In the following table, 11 crystals that contain indium are compared by their maximum zone-centre phonon frequency without LO shift and formation energy, each value calculated with LDA in VASP.

```
crystal    structure  max. phonon at Γ, no LO shift (cm⁻¹)  formation energy (eV/atom)
NaIn2       P6_3/mmc                                167.84                      -0.162
In2TeSe          R3m                                211.96                      -0.359
InSe        P6_3/mmc                                229.02                      -0.474
GaInAsP          R3m                                322.35                      -0.226
InP         wurtzite                                333.90                      -0.213
GaInP2          P3m1                                372.03                      -0.271
InMo3S3       P6_3/m                                372.35                      -0.630
YInN2         P4/mmm                                476.31                      -1.023
InPS4            I-4                                540.38                      -0.465
In2O3           R-3c                                607.98                      -1.928
Sc3AlInN5       I4mm                                785.54                      -1.615
```

In most cases, a crystal with a higher maximum zone-centre phonon frequency without LO shift has a lower formation energy. For InP and In2TeSe the tendency does not hold. With 333.90 cm⁻¹, the maximum zone-centre phonon frequency without LO shift of InP is higher than the 211.96 cm⁻¹ of In2TeSe, yet its formation energy, -0.213 eV/atom, is higher than -0.359 eV/atom. Sc3AlInN5 has the highest maximum zone-centre phonon frequency without LO shift in the table, 785.54 cm⁻¹, and NaIn2 the lowest maximum zone-centre phonon frequency without LO shift, 167.84 cm⁻¹.